The volume per atom and density of crystals that contain oxygen as calculated

For 8 crystals that contain oxygen, the following table gives the volume per atom and density. These values come from calculations with LDA, carried out in the unnamed code. The mean atomic mass requires no calculation of the crystal at all, since it follows from the formula.

```
crystal    structure  volume per atom (Å³)  mean atomic mass (u)  density (g/cm³)
SiO2           Fd-3m                  16.7                  20.0             1.99
SiO2            Ia-3                  12.3                  20.0             2.71
SiO2          P3_221                  12.2                  20.0             2.72
SiO2        P4_2/mnm                   7.7                  20.0             4.34
In2O           P-3m1                  19.5                  81.9             6.98
GaIn15O24        R-3                  12.5                  54.4             7.21
Ag2O           Pn-3m                  16.6                  77.2             7.72
PbO             Pbcm                  18.2                 111.6            10.16
```

The two ends of the table in volume per atom are In2O, with 19.5 Å³, and SiO2 (P4_2/mnm), with 7.7 Å³, the former having the largest volume per atom and the latter the smallest volume per atom. On the whole, the mean atomic mass and the volume per atom rise together: where the mean atomic mass is higher, the volume per atom is mostly larger too, with some exceptions. A counterexample is provided by GaIn15O24, whose mean atomic mass of 54.4 u is higher than the 20.0 u of SiO2 (Fd-3m), while its volume per atom (12.5 Å³) is nevertheless smaller than the 16.7 Å³ of SiO2 (Fd-3m).